## Calculated formation energy, band gap on the k-point mesh and net spin moment per atom of crystals of three elements

In this table you will find 20 crystals of three elements. I computed their formation energy, band gap on the k-point mesh and net spin moment per atom with PBE+U, running VASP. Zero stands for any gap under 0.1 eV.

```
crystal    structure  formation energy (eV/atom)  gap on the k-point mesh (eV)  net moment per atom (μB)
Gd2RuSn2        C2/m                      −0.558                           0.0                      2.93
Gd5Pb3C        P-6c2                      −0.508                           0.0                      2.45
Eu2Ga5Ru3       Ibam                      −0.324                           0.0                      1.42
MnCrO3        Pna2_1                      −2.118                           0.2                      1.40
Co3Sn2O8      P2_1/c                      −1.554                           0.0                      0.69
GdNiAg12       Fm-3c                       0.042                           0.0                      0.55
LaMnF6      P4_2/mcm                      −3.601                           1.9                      0.50
V2MoO6        P2_1/c                      −2.337                           0.5                      0.44
K6FeO4        P6_3mc                      −1.352                           0.0                      0.43
V4PbO8          C2/m                      −2.303                           0.9                      0.15
Hf9MnO20        C2/m                      −3.762                           0.8                      0.10
Ba2V3O9         P2_1                      −2.842                           1.5                      0.07
CrCd2O4         Pbam                      −1.605                           0.6                      0.00
Gd3Pd2Si3       Cmcm                      −0.896                           0.0                      0.00
Gd3NCl6          P-1                      −2.584                           3.8                      0.00
Ba4Fe2O7      P2_1/c                      −2.550                           2.3                      0.00
TaFeO4        I4_1md                      −2.664                           2.3                      0.00
FeGeO3          C2/c                      −1.916                           1.5                      0.00
Co3PO7           R3m                      −1.716                           1.1                      0.00
CaCo2O3         Pmmn                      −1.856                           1.7                      0.00
```

Where the net spin moment per atom is larger, the band gap on the k-point mesh is mostly smaller. Not every pair fits. For LaMnF6 and Gd3Pd2Si3 the net spin moment per atom is 0.50 μB and 0.00 μB, the band gap on the k-point mesh 1.9 eV and 0.0 eV, so LaMnF6 has the larger band gap on the k-point mesh in spite of its larger net spin moment per atom. Of the crystals in the table, 13 contain oxygen. Their mean net spin moment per atom is 0.25 μB, against 1.12 μB for the remaining ones.